**Crystals that contain tin: minimum direct gaps**

The table lists the minimum direct gaps of 14 crystals that contain tin, calculated with LDA in CP2K. Before these calculations, all structures had been relaxed with rev-vdW-DF2. The mean atomic mass is not a calculated result but follows from the formula.

```json
[
  {"crystal": "MoSnO5", "structure": "P2_1/m", "minimum direct gap (eV)": 2.5, "mean atomic mass (u)": 42.09},
  {"crystal": "GeSnO2", "structure": "Aem2", "minimum direct gap (eV)": 2.0, "mean atomic mass (u)": 55.83},
  {"crystal": "ZnSnO2", "structure": "P4mm", "minimum direct gap (eV)": 1.9, "mean atomic mass (u)": 54.02},
  {"crystal": "MgSn3O4", "structure": "I4mm", "minimum direct gap (eV)": 1.7, "mean atomic mass (u)": 55.55},
  {"crystal": "MgSnO2", "structure": "Aem2", "minimum direct gap (eV)": 1.7, "mean atomic mass (u)": 43.75},
  {"crystal": "CdSnO2", "structure": "Aem2", "minimum direct gap (eV)": 1.6, "mean atomic mass (u)": 65.78},
  {"crystal": "ZnSn3O4", "structure": "P4mm", "minimum direct gap (eV)": 1.6, "mean atomic mass (u)": 60.69},
  {"crystal": "MgSn2O3", "structure": "P4/nmm", "minimum direct gap (eV)": 1.5, "mean atomic mass (u)": 51.62},
  {"crystal": "ZnSnO2", "structure": "Pmm2", "minimum direct gap (eV)": 1.3, "mean atomic mass (u)": 54.02},
  {"crystal": "CdSnO2", "structure": "P4mm", "minimum direct gap (eV)": 1.1, "mean atomic mass (u)": 65.78},
  {"crystal": "MgGeSn4O6", "structure": "P4mm", "minimum direct gap (eV)": 1.1, "mean atomic mass (u)": 55.65},
  {"crystal": "Sn4SeS3", "structure": "Pm", "minimum direct gap (eV)": 0.8, "mean atomic mass (u)": 81.25},
  {"crystal": "Sn2SeS", "structure": "Pmn2_1", "minimum direct gap (eV)": 0.7, "mean atomic mass (u)": 87.11},
  {"crystal": "Sn2AsBr", "structure": "Pmn2_1", "minimum direct gap (eV)": 0.7, "mean atomic mass (u)": 98.06}
]
```

Where the mean atomic mass is higher, the minimum direct gap is mostly smaller. GeSnO2 and MgSn2O3 go against this tendency. The mean atomic mass of GeSnO2 is higher (55.83 u against 51.62 u), yet its minimum direct gap is larger: 2.0 eV against 1.5 eV. The 11 crystals that contain oxygen have a mean minimum direct gap of 1.6 eV, the others one of 0.7 eV.